**Crystals of three elements: band gaps**

Here are 12 crystals of three elements with their band gaps. The values were calculated with HSE06, using VASP 6.6.1. Before these calculations, the structures were relaxed with rev-vdW-DF2, which is a different method from the one used for the values here. The mean atomic mass is not a result of the calculations. It follows directly from the formula.

| crystal | band gap (eV) | mean atomic mass (u) |
|---|---|---|
| PbBi2Se4 (R-3m) | 0.794 | 134.43 |
| MgSnO2 (P4/nmm) | 2.790 | 43.75 |
| Cd2TeSe (P4mm) | 0.000 | 107.85 |
| Co2BrCl5 (Amm2) | 2.658 | 46.88 |
| Sc2Pb2Se5 (P-3m1) | 0.699 | 99.91 |
| Zr5Te4Se6 (P3m1) | 0.000 | 96.02 |
| GeSnS2 (P1) | 1.460 | 63.86 |
| Ge3SnSe4 (Cc) | 1.147 | 81.56 |
| Hf5Te4Se6 (P3m1) | 0.000 | 125.11 |
| PtSn4Te10 (P-3m1) | 0.000 | 129.73 |
| GeSnSe2 (Pmn2_1) | 0.857 | 87.32 |
| ReWTe4 (P-3m1) | 0.000 | 146.74 |

On the whole, the band gap goes down as the mean atomic mass goes up: where the mean atomic mass is higher, the band gap is mostly smaller. Compare PbBi2Se4 with Zr5Te4Se6: the mean atomic mass is 134.43 u for PbBi2Se4 and 96.02 u for Zr5Te4Se6, so PbBi2Se4 has the higher mean atomic mass. Even so, its band gap of 0.794 eV is larger than the 0.000 eV of Zr5Te4Se6.